**Maximum shift of a host atom, defect formation energy and outward shift of the neighbours of chlorine vacancies: calculated values**

The following table gives calculated values of the maximum shift of a host atom, defect formation energy and outward shift of the neighbours for 13 chlorine vacancies. All calculations were carried out with MACE-MPA-0 in MACE.

<table>
<tr><th>crystal</th><th>crystal structure</th><th>defect</th><th>max. shift of a host atom (Å)</th><th>defect formation energy (eV)</th><th>mean outward shift of neighbours (Å)</th></tr>
<tr><td>Ca3AsCl3</td><td>Pm-3m</td><td>Cl vacancy, cell of 27 atoms</td><td>0.1</td><td>4.39</td><td>0.134</td></tr>
<tr><td>Ca3PCl3</td><td>Pm-3m</td><td>Cl vacancy, cell of 27 atoms</td><td>0.1</td><td>4.26</td><td>0.118</td></tr>
<tr><td>Mg2PCl</td><td>P3m1</td><td>Cl vacancy, cell of 35 atoms</td><td>0.1</td><td>3.84</td><td>0.089</td></tr>
<tr><td>Na4BrCl3</td><td>Immm</td><td>Cl vacancy (site 1 of 2), −0.75% biaxial strain in the (100) plane, cell of 31 atoms</td><td>0.1</td><td>3.71</td><td>0.119</td></tr>
<tr><td>Cs2LiYCl6</td><td>Fm-3m</td><td>Cl vacancy, cell of 29 atoms</td><td>0.3</td><td>3.59</td><td>0.153</td></tr>
<tr><td>Li6MgCl8</td><td>Fm-3m</td><td>Cl vacancy (5-fold site), cell of 29 atoms</td><td>0.3</td><td>3.27</td><td>0.216</td></tr>
<tr><td>CdCl2</td><td>–</td><td>Cl vacancy, sheet, cell of 35 atoms</td><td>0.3</td><td>2.68</td><td>0.253</td></tr>
<tr><td>PbCl2</td><td>fluorite</td><td>Cl vacancy, cell of 23 atoms</td><td>0.2</td><td>2.57</td><td>0.111</td></tr>
<tr><td>ThCl4</td><td>I4_1/amd</td><td>Cl vacancy, cell of 29 atoms</td><td>1.5</td><td>2.57</td><td>-0.287</td></tr>
<tr><td>LiAgCl2</td><td>P3m1</td><td>Cl vacancy (next to 3 Ag and 1 Li), cell of 35 atoms</td><td>0.8</td><td>2.20</td><td>-0.419</td></tr>
<tr><td>Tl3Br2Cl</td><td>P-6m2</td><td>Cl vacancy, −2.4% biaxial strain in the (0001) plane, cell of 23 atoms</td><td>0.3</td><td>2.15</td><td>-0.024</td></tr>
<tr><td>Cs2CoNiCl6</td><td>P-3m1</td><td>Cl vacancy, cell of 29 atoms</td><td>0.2</td><td>1.69</td><td>0.198</td></tr>
<tr><td>CsRbCl2O6</td><td>R3m</td><td>Cl vacancy (site 2 of 2), cell of 29 atoms</td><td>1.6</td><td>1.51</td><td>-0.507</td></tr>
</table>

In most cases, a crystal with a larger maximum shift of a host atom than another had a lower defect formation energy. One exception was the Cl vacancy in ThCl4: its maximum shift of a host atom was larger than that of the Cl vacancy in Cs2CoNiCl6 (1.5 Å against 0.2 Å), yet its defect formation energy, 2.57 eV, was higher than the 1.69 eV of the Cl vacancy in Cs2CoNiCl6. The mean defect formation energy was 2.26 eV for the 3 crystals that contain caesium and 3.16 eV for the others. Of all the crystals listed, the Cl vacancy in Ca3AsCl3 had the highest defect formation energy and the Cl vacancy in CsRbCl2O6 the lowest.

Only neutral defects were considered, with energies defined for exchange of atoms with the pure elements.